Computed band gap and ionisation energy of films that contain indium

For 16 films that contain indium, the table gives the band gap and ionisation energy that VASP yields at the PBE+D3(BJ) level. Before these calculations, we relax the crystal structures with PBEsol.

```
crystal,crystal structure,film,band gap (eV),ionisation energy (eV)
Ga2InN3(100),Cmc2_1,9.9 Å,1.271,6.052
InAs(110),zinc blende,12.9 Å,0.602,4.832
AlIn2As3(100),Imm2,4.2 Å,1.644,5.226
GaInSb2(11-20),P3m1,8.9 Å,0.930,4.736
InTe(010),C2/m,8.9 Å,0.553,4.949
AlGaInAs3(010),Imm2,8.2 Å,0.999,4.999
Ga2InSb2As(11-20),P3m1,4.3 Å,1.123,4.870
Ga3InP4(010),Cm,7.8 Å,1.254,5.315
InGaZnO4(11-20),R3m,8.3 Å,1.435,6.040
AlInAsP(11-20),P3m1,8.1 Å,1.484,5.312
Al3GaInAs5(100),Imm2,8.1 Å,0.920,5.032
GaInSbAs(11-20),R3m,4.3 Å,1.221,4.925
Al2InP3(11-20),P3m1,7.9 Å,1.397,5.587
AlIn2Sb2P(010),Cm,8.8 Å,1.009,4.928
AlInO3(10-10),P6_3/mmc,11.3 Å,1.355,5.567
GaInAs2(11-20),R3m,8.3 Å,1.036,4.928
```

A larger band gap tends to go with a higher ionisation energy in this set. One exception involves AlIn2As3(100) and Ga2InN3(100). The band gap of AlIn2As3(100) is larger (1.644 eV against 1.271 eV), but its ionisation energy is lower (5.226 eV against 6.052 eV). AlIn2As3(100) shows the largest band gap in the table (1.644 eV), while InTe(010) shows the smallest (0.553 eV).